## Calculated density, volume per atom and formation energy of crystals of space group P6_3/mmc

7 crystals of space group P6_3/mmc listed. Their density, volume per atom and formation energy were calculated with PET-MAD-S 1.6, run in UPET.

<table>
<tr><th>crystal</th><th>density (g/cm³)</th><th>volume per atom (Å³)</th><th>formation energy (eV/atom)</th></tr>
<tr><td>NaBeAs</td><td>3.2</td><td>18.722</td><td>-0.5361</td></tr>
<tr><td>AlN</td><td>3.5</td><td>9.796</td><td>-1.5456</td></tr>
<tr><td>Ti3AlSi2</td><td>3.7</td><td>17.003</td><td>-0.3124</td></tr>
<tr><td>NbS</td><td>5.6</td><td>18.671</td><td>-0.6733</td></tr>
<tr><td>MoP2</td><td>5.8</td><td>14.950</td><td>0.2887</td></tr>
<tr><td>LiCdSn</td><td>5.9</td><td>22.313</td><td>-0.1845</td></tr>
<tr><td>Mo3C2</td><td>8.5</td><td>12.210</td><td>0.1293</td></tr>
</table>

Formation energy and volume per atom do not follow each other here in any clear way. Volume per atom runs from 9.796 Å³ for AlN up to 22.313 Å³ for LiCdSn.